Selected films that contain titanium and their calculated mean nearest-neighbour distance and surface energy

For 10 films that contain titanium, the mean nearest-neighbour distance and surface energy given here were obtained from calculations with PET-OMat-S, performed in UPET 0.3.1.

| crystal | crystal structure | film | mean nearest-neighbour distance (Å) | surface energy (J/m²) |
|---|---|---|---|---|
| TiCrC2(10-10) | R-3m | 4.3 Å | 1.94 | 3.0 |
| Ti3N2(0001) | R-3c | 7.2 Å | 2.00 | 2.6 |
| TiTaSi2(010) | Pmc2_1 | 14.9 Å | 2.48 | 2.5 |
| Ti2PdPtSi2(100) | Pmn2_1 | 7.6 Å | 2.47 | 2.1 |
| ZrTiPt2Si2(100) | Pmn2_1 | 5.8 Å | 2.50 | 2.1 |
| TiAl6Mo(010) | C2/m | 7.6 Å | 2.65 | 1.7 |
| TiPd3(0001) | P6_3/mmc | 6.8 Å | 2.68 | 1.5 |
| HfTi4N5(001) | I4/m | 6.5 Å | 2.09 | 1.1 |
| TiWN2(10-10) | P-3m1 | 9.8 Å | 2.05 | 1.0 |
| LiTiS2(10-10) | P-3m1 | 8.8 Å | 2.42 | 0.5 |

The surface energy ranges from 0.5 J/m² for LiTiS2(10-10) to 3.0 J/m² for TiCrC2(10-10). The surface energy does not follow the mean nearest-neighbour distance in any recognizable way across the crystals listed.